Point defects in crystals that contain iridium: maximum shift of a host atom and density of states near the Fermi level

Each row is one of 16 point defects in crystals that contain iridium. The columns give the maximum shift of a host atom and density of states near the Fermi level. These are calculated values, obtained with PBE in VASP.

\begin{tabular}{lrrrr}
\hline
crystal & crystal structure & defect & max. shift of a host atom (Å) & DOS within 0.4 eV of the Fermi level (states/eV per atom) \\
\hline
Ti3Ir & Pm-3n & Ti vacancy, cell of 31 atoms & 0.4 & 1.325 \\
Ir & hcp & Ir interstitial, cell of 37 atoms & 1.1 & 1.161 \\
HfIr3 & Cu3Au type & Ir-on-Hf antisite, cell of 32 atoms & 0.1 & 0.696 \\
Rh3IrO8 & C2/m & Rh vacancy (site 2 of 2), cell of 23 atoms & 0.2 & 0.680 \\
Cu2Ir & CdI2 type & H interstitial, −1.5\% biaxial strain in the (0001) plane, cell of 28 atoms & 0.0 & 0.633 \\
IrTeSe & R3 & Te vacancy (site 1 of 2), cell of 23 atoms & 0.2 & 0.570 \\
RhIrO4 & Cmmm & O vacancy (next to 1 Ir and 2 Rh), cell of 23 atoms & 0.1 & 0.557 \\
TiIrO4 & Cmmm & Ir vacancy, cell of 23 atoms & 0.3 & 0.532 \\
Ti2PdIrSi4 & Pm & Pd vacancy, cell of 31 atoms & 0.5 & 0.530 \\
TiIr3O8 & P2/m & Ir vacancy (site 1 of 2), cell of 23 atoms & 0.2 & 0.475 \\
IrSn & NiAs type & Ir vacancy, cell of 35 atoms & 0.1 & 0.474 \\
NiPd2IrGe2 & P-4m2 & Ir-on-Ni antisite, cell of 24 atoms & 0.1 & 0.469 \\
Al5Cu2AgIr2 & Cm & Al vacancy (next to 2 Ag, 2 Al, 3 Cu and 3 Ir), cell of 29 atoms & 0.3 & 0.388 \\
CuIr2S4 & spinel & C interstitial, cell of 29 atoms & 1.4 & 0.274 \\
PdPt2IrSi4 & Pm & Si vacancy (site 1 of 4), cell of 31 atoms & 0.1 & 0.266 \\
PtIrSi2 & P2\_1/m & Ir vacancy, cell of 31 atoms & 0.2 & 0.188 \\
\hline
\end{tabular}

Knowing the density of states near the Fermi level of a crystal here does not help predict its maximum shift of a host atom. 3 crystals in the table contain silicon. Their mean density of states near the Fermi level is 0.328 states/eV per atom, against 0.633 states/eV per atom for the rest.